### Computed density of states near the Fermi level and work function of films that contain aluminium

For 11 films that contain aluminium, the density of states near the Fermi level and work function were computed with SIESTA using BLYP. The values are collected in the table below. For the structures themselves, a prior relaxation with PBEsol was used.

\begin{tabular}{lrrrr}
\hline
crystal & crystal structure & film & DOS within 0.2 eV of the Fermi level (states/eV per atom) & work function (eV) \\
\hline
Sc2ZnAl(110) & Heusler & 7.1 Å & 0.924 & 3.014 \\
MgAl2(10-11) & P-3m1 & 5.1 Å & 0.390 & 3.143 \\
AlPb(100) & C2/m & 21.1 Å & 0.467 & 3.276 \\
MgAl2Cu(001) & Cmcm & 3.5 Å & 0.838 & 3.427 \\
Al2Ag3(0001) & – & 12 Å, Al at the surface & 0.331 & 3.539 \\
ZrAl3(100) & I4/mmm & 10.0 Å & 0.418 & 3.549 \\
AlGa(100) & Cmmm & 18.2 Å & 0.414 & 3.621 \\
Al4Ni3(001) & C2/m & 9.1 Å & 0.537 & 3.770 \\
Al5Cu3Ru2(110) & C2/m & 15.9 Å & 0.397 & 3.909 \\
AlPd(110) & – & 10 Å, Al at the surface & 0.423 & 3.981 \\
Al2CoNi(100) & Pmma & 6.1 Å & 0.585 & 4.244 \\
\hline
\end{tabular}

Across these crystals, work function and density of states near the Fermi level appear to vary independently of one another. Within this set, Al2CoNi(100) shows the largest work function and Sc2ZnAl(110) the smallest. Consider MgAl2(10-11) and Al5Cu3Ru2(110). Their density of states near the Fermi level is practically the same, 0.390 states/eV per atom against 0.397 states/eV per atom, but their work function is not, at 3.143 eV against 3.909 eV.